Crystals that contain indium: calculated density, formation energy, effective electron mass and band gap

For 11 crystals that contain indium, the density, formation energy, effective electron mass and band gap were calculated with PW91 in SIESTA. The values are collected in the following table.

```
crystal      structure  density (g/cm³)  formation energy (eV/atom)  electron mass (mₑ)  band gap (eV)
ScInSi2O7           C2              4.1                      -2.838                 0.5          3.369
ScInO3            C2/m              5.3                      -2.540                 0.4          2.571
AlInO3            C2/m              5.5                      -2.177                 0.2          1.737
MgGa3InCdO8        R3m              5.7                      -1.933                 0.2          1.702
Y2AlInN4          P3m1              4.9                      -1.173                 0.2          1.112
Al4In2As5P          Cm              4.1                      -0.448                 0.1          1.109
AlInCu2O4         P2/m              5.6                      -1.553                 0.5          0.876
Sr6AlInN6          P-6              4.4                      -0.937                 0.2          0.473
Sc3In2N5        I4/mmm              5.9                      -1.247                 0.3          0.397
GaInCu2O4         P2/m              6.1                      -1.196                 0.4          0.332
ScInN2          P4/mmm              6.3                      -0.965                 0.1          0.309
```

The largest band gap in the table belongs to ScInSi2O7 (3.369 eV), the smallest to ScInN2 (0.309 eV). Crystals with a higher formation energy tend to have a smaller band gap. Al4In2As5P and GaInCu2O4 run against this tendency. Al4In2As5P has the higher formation energy of the two (-0.448 eV/atom and -1.196 eV/atom), while its band gap is larger (1.109 eV and 0.332 eV). Of the crystals in the table, 4 contain nitrogen. Their mean band gap is 0.573 eV, against 1.671 eV for the others.